Worked example with crystals that contain oxygen and their maximum atomic spin moments

We calculated the maximum atomic spin moments for 10 crystals that contain oxygen and collected the results in the table below. The method was revTPSS, and the program was VASP. We did not relax the structures in this step. They had already been relaxed with PBEsol. Note for beginners: the mean atomic mass was obtained from the chemical formula alone, not from the calculations.

| crystal | structure | mean atomic mass (u) | max. spin moment of an atom (μB) |
|---|---|---|---|
| ZrNb2MoO8 | Pmm2 | 41.75 | 1.733 |
| HfVO4 | Pc | 48.90 | 0.973 |
| Ba2NbFeO6 | P4/mmm | 51.94 | 3.596 |
| Li2FeO2 | P-3m1 | 20.34 | 3.550 |
| MnSbO3 | R3m | 44.94 | 3.663 |
| CoSnO3 | R-3 | 45.13 | 2.612 |
| Li2CrO2 | P-3m1 | 19.57 | 1.940 |
| VBO3 | R-3c | 21.95 | 1.877 |
| BaSrFeBiO6 | F-43m | 58.58 | 2.509 |
| Li4ReO4 | I4/m | 30.89 | 0.182 |

Of all the crystals, MnSbO3 had the largest maximum atomic spin moment (3.663 μB), while Li4ReO4 had the smallest (0.182 μB). We also compared the maximum atomic spin moment with the mean atomic mass, but in this table the two showed no clear relation.